Below you'll find minimum direct gap and effective electron mass for 7 crystals that contain nitrogen. These are calculated values (PBEsol, run in VASP 6.6.1). The atomic positions and cells were relaxed with LDA first, and the calculations here were run on those structures. The mean atomic mass column comes straight from the formula, not from the calculations.

```
crystal    structure  minimum direct gap (eV)  mean atomic mass (u)  electron mass (mₑ)
Al3P3N8          P-6                    0.354                 20.42                 0.5
YSc2Al2N5       Imm2                    0.809                 30.28                 0.3
YSc2Ga2N5       Imm2                    0.920                 38.83                 0.3
YSc2In2N5       Imm2                    0.924                 47.85                 0.3
Nb3Al3N8         P-6                    1.438                 33.69                 0.8
Zr2SN2      P6_3/mmc                    1.570                 48.50                 0.4
Ta3Al3N8         P-6                    1.792                 52.56                 0.8
```

The minimum direct gap ranges from 0.354 eV for Al3P3N8 up to 1.792 eV for Ta3Al3N8. Crystals with a larger minimum direct gap mostly have a higher mean atomic mass as well, though not in every case. A case that breaks the pattern is Nb3Al3N8. Its minimum direct gap is larger than that of YSc2Ga2N5 (1.438 eV vs. 0.920 eV), and still its mean atomic mass is lower, 33.69 u against 38.83 u for YSc2Ga2N5. Going down the group in YSc2Al2N5 0.809 eV, YSc2Ga2N5 0.920 eV, YSc2In2N5 0.924 eV, the minimum direct gap rises with each step.